Computed Debye temperature, volume per atom and elastic constant C33 across crystals of two elements

This table collects calculated Debye temperature, volume per atom and elastic constant C33 for 13 crystals of two elements, obtained with MACE-MPA-0 in MACE.

| crystal | structure | elastic Debye temperature (K) | volume per atom (Å³) | C33 (GPa) |
|---|---|---|---|---|
| Mg2Co | P6_222 | 342.0 | 17.166 | 116.05 |
| PaPt3 | P6_3/mmc | 231.4 | 18.182 | 285.40 |
| CoCu2 | I4/mmm | 380.1 | 11.623 | 187.49 |
| InN | wurtzite | 369.0 | 16.169 | 183.25 |
| FePd | NiAs type | 353.8 | 14.074 | 316.26 |
| AlSb | NiAs type | 206.7 | 23.676 | 58.31 |
| Si13Ge | R3m | 528.4 | 20.614 | 172.18 |
| Cu5Mo | R-3c | 325.1 | 12.672 | 241.82 |
| Co11Pd3 | P3m1 | 441.9 | 12.028 | 358.68 |
| CoCu2 | CdI2 type | 401.4 | 11.559 | 270.81 |
| Co2Cu | P-3m1 | 463.8 | 11.231 | 338.47 |
| Al5Ni | P4/mmm | 416.4 | 14.997 | 132.94 |
| PaSb2 | P4/nmm | 220.7 | 27.305 | 143.16 |

Of all entries, Co11Pd3 has the highest elastic constant C33, 358.68 GPa, and AlSb the lowest, 58.31 GPa. The elastic constant C33 generally runs against the volume per atom: a larger volume per atom mostly comes with a lower elastic constant C33. Compare PaPt3 and CoCu2 (I4/mmm): the volume per atom is 18.182 Å³ for PaPt3 and 11.623 Å³ for CoCu2 (I4/mmm), yet the elastic constant C33 of PaPt3, 285.40 GPa, is higher than that of CoCu2 (I4/mmm), 187.49 GPa. The tendency also fails for FePd relative to CoCu2 (CdI2 type): despite a larger volume per atom (14.074 Å³ against 11.559 Å³), FePd shows a higher elastic constant C33, namely 316.26 GPa against 270.81 GPa.